Listed are 11 point defects in crystals that contain germanium with their distance to the site's neighbours and change in volume per atom, all calculated with r2SCAN as implemented in the unnamed code.

```
crystal        crystal structure                      defect  mean distance to neighbours (Å)  change in volume (%)
GeTe                         R3m  Sb-doped, cell of 32 atoms                            2.963                 -0.74
ThGeSe                    I4/mmm                      10% Cl                            3.104                 -0.24
Ge3Sn                     P6_3mc   P-doped, cell of 32 atoms                            2.547                 -0.11
Ti4Co7Ge6                  Im-3m                    7.14% Ru                            2.448                  1.18
CdAg2GeTe2Se2                 C2  Mg-doped, cell of 32 atoms                            2.699                  0.95
Ta2W2Si7Ge                    Cm                    3.57% As                            2.692                  0.46
GePb2C                       R3m                     14.3% N                            2.421                  0.47
SiGe3                       P2/m  In-doped, cell of 32 atoms                            2.565                  1.43
CdCu2GeTe4                 I-42m                    12.5% Bi                            2.705                  0.78
Ga13Ge2                     R-3m   N-doped, cell of 30 atoms                            1.759                 -0.84
BeCdGe2As4                   I-4  Sb-doped, cell of 40 atoms                            2.698                  1.75
```

The changes in volume per atom span -0.84 % (N-doped Ga13Ge2) to 1.75 % (Sb-doped BeCdGe2As4). Sorting by change in volume per atom does not bring the distances to the site's neighbours into any clear order. Averaged over the 3 crystals that contain cadmium, the change in volume per atom is 1.16 %, compared with 0.20 % for the rest.